# Density of states near the Fermi level, net spin moment per atom and surface energy calculated for films with (001) faces

The following table gives density of states near the Fermi level, net spin moment per atom and surface energy for 9 films with (001) faces. The values were obtained with PBE, as implemented in SIESTA 5.4.2.

<table>
<tr><th>crystal</th><th>crystal structure</th><th>film</th><th>DOS within 0.2 eV of the Fermi level (states/eV per atom)</th><th>net moment per atom (μB)</th><th>surface energy (J/m²)</th></tr>
<tr><td>Cs2Mo(001)</td><td>Pnma</td><td>12.6 Å</td><td>0.80</td><td>1.7</td><td>0.3</td></tr>
<tr><td>CrTe(001)</td><td>rock salt</td><td>14.3 Å</td><td>0.50</td><td>2.0</td><td>0.4</td></tr>
<tr><td>FeGe(001)</td><td>P2_13</td><td>9.3 Å</td><td>0.87</td><td>0.9</td><td>1.3</td></tr>
<tr><td>Fe2CoRh(001)</td><td>Cmcm</td><td>8.3 Å</td><td>0.72</td><td>2.2</td><td>2.3</td></tr>
<tr><td>FeNi(001)</td><td>P2/m</td><td>22.6 Å</td><td>0.86</td><td>1.7</td><td>2.3</td></tr>
<tr><td>FeCoNi(001)</td><td>P2/m</td><td>18.4 Å</td><td>0.83</td><td>1.7</td><td>2.4</td></tr>
<tr><td>Ni(001)</td><td>fcc</td><td>8.8 Å</td><td>1.74</td><td>0.7</td><td>2.5</td></tr>
<tr><td>MnFe2Co2(001)</td><td>C2/m</td><td>9.1 Å</td><td>0.95</td><td>2.4</td><td>2.9</td></tr>
<tr><td>Fe(001)</td><td>Fd-3m</td><td>4.4 Å</td><td>1.11</td><td>2.8</td><td>3.0</td></tr>
</table>

In general, the surface energy is higher where the density of states near the Fermi level is higher. The tendency fails for FeGe(001) and FeCoNi(001). Although FeGe(001) has the higher density of states near the Fermi level, 0.87 states/eV per atom against 0.83 states/eV per atom, its surface energy of 1.3 J/m² is lower than the 2.4 J/m² of FeCoNi(001). The 6 crystals that contain iron have a mean surface energy of 2.4 J/m². For the others, the mean is 1.1 J/m².